### Mean nearest-neighbour distance, density of states near the Fermi level and work function for a set of films with (100) faces

Below are 7 films with (100) faces. Their mean nearest-neighbour distance, density of states near the Fermi level and work function come from PBE calculations run in Quantum ESPRESSO 7.5.

```
crystal          crystal structure                    film  mean nearest-neighbour distance (Å)  DOS within 0.2 eV of the Fermi level (states/eV per atom)  work function (eV)
PtMo(100)                        –  9 Å, Mo at the surface                                 2.67                                                       0.95                5.12
ZrBrCl(100)                 P4/nmm                   7.0 Å                                 2.61                                                       0.84                3.27
TiGaSb(100)                   Fdd2                   5.3 Å                                 2.64                                                       0.83                4.37
Ti2SiGe(100)                  C2/m                   8.9 Å                                 2.63                                                       0.73                3.73
YNi2B2C(100)                I4/mmm                   5.3 Å                                 1.83                                                       0.53                4.06
SrHfRu2Ge2(100)             Pmn2_1                   6.6 Å                                 2.57                                                       0.52                3.30
Zr2Ti2NbN5(100)               C2/m                  13.6 Å                                 2.10                                                       0.48                4.13
```

Of the crystals in the table, PtMo(100) has the highest density of states near the Fermi level, 0.95 states/eV per atom, and Zr2Ti2NbN5(100) the lowest, 0.48 states/eV per atom. The mean nearest-neighbour distance and the density of states near the Fermi level tend to go together. A larger mean nearest-neighbour distance usually comes with a higher density of states near the Fermi level. One case against the tendency: TiGaSb(100) has a mean nearest-neighbour distance of 2.64 Å and ZrBrCl(100) one of 2.61 Å, but the density of states near the Fermi level of TiGaSb(100) (0.83 states/eV per atom) is lower than that of ZrBrCl(100) (0.84 states/eV per atom).